# Minimum direct gap, electron affinity and ionisation energy of films with (110) faces

We ran PBEsol calculations in SIESTA 5.4.2 on 6 films with (110) faces, and the table shows the resulting minimum direct gap, electron affinity and ionisation energy. These calculations start from structures that had already been relaxed with HSE06.

```
crystal        crystal structure    film  minimum direct gap (eV)  electron affinity (eV)  ionisation energy (eV)
Mg3BN3(110)               P4/mmm   6.5 Å                      1.2                    3.14                     3.8
MgZnSe2(110)               I-42d   6.2 Å                      2.5                    3.40                     5.9
HfCu2Se3(110)               C2/m   3.7 Å                      1.2                    4.41                     5.5
Cu2SiS3(110)              Cmc2_1   5.4 Å                      1.4                    4.31                     5.5
AlWO4(110)                  C2/m   4.8 Å                      1.0                    3.93                     4.9
ZnCN2(110)                 I-42d  15.5 Å                      3.6                    2.71                     6.0
```

The largest minimum direct gap in the table belongs to ZnCN2(110) (3.6 eV), and the smallest to AlWO4(110) (1.0 eV). There is a general tendency for the minimum direct gap to be larger in crystals whose ionisation energy is higher, with some exceptions. One exception to this is AlWO4(110), which has a higher ionisation energy than Mg3BN3(110) (4.9 eV against 3.8 eV), yet its minimum direct gap of 1.0 eV is smaller than the 1.2 eV of Mg3BN3(110).